**Minimum direct gaps of crystals that contain arsenic**

I calculated the minimum direct gaps of 14 crystals that contain arsenic with HSE06 in PySCF, and the table below lists the results. I used structures relaxed beforehand with PBEsol. The mean atomic mass is not a result of the calculations. It follows from the formula.

| crystal | structure | minimum direct gap (eV) | mean atomic mass (u) |
|---|---|---|---|
| GaInSbAs | P3m1 | 0.3 | 95.31 |
| AlIn3SbAs3 | R3m | 0.6 | 89.75 |
| AlIn2SbAs2 | Imm2 | 0.6 | 88.04 |
| Ga4Sb3As | I-42m | 0.6 | 89.89 |
| AlIn3As4 | P3m1 | 0.7 | 83.89 |
| Ga4Sb2AsP | Pm | 0.8 | 78.54 |
| Al2SbAs | P3m1 | 0.9 | 62.66 |
| KSnAs | P6_3mc | 1.0 | 77.58 |
| Ga4SbAs2P | Pmm2 | 1.0 | 72.68 |
| Ga4As3P | Amm2 | 1.5 | 66.83 |
| KSr2AsI2 | P-6m2 | 1.5 | 90.51 |
| ScGaAs2 | P3m1 | 1.5 | 66.13 |
| Al4Sb3As | I-42m | 1.7 | 68.52 |
| Al4AsP3 | P3m1 | 2.8 | 34.47 |

The minimum direct gap of Al4AsP3, 2.8 eV, is the largest minimum direct gap here, while that of GaInSbAs, 0.3 eV, is the smallest minimum direct gap. Where the mean atomic mass is higher, the minimum direct gap is usually smaller. The rule is not strict. One exception is KSr2AsI2: its mean atomic mass is higher than that of Ga4Sb2AsP (90.51 u against 78.54 u), yet its minimum direct gap is larger (1.5 eV against 0.8 eV).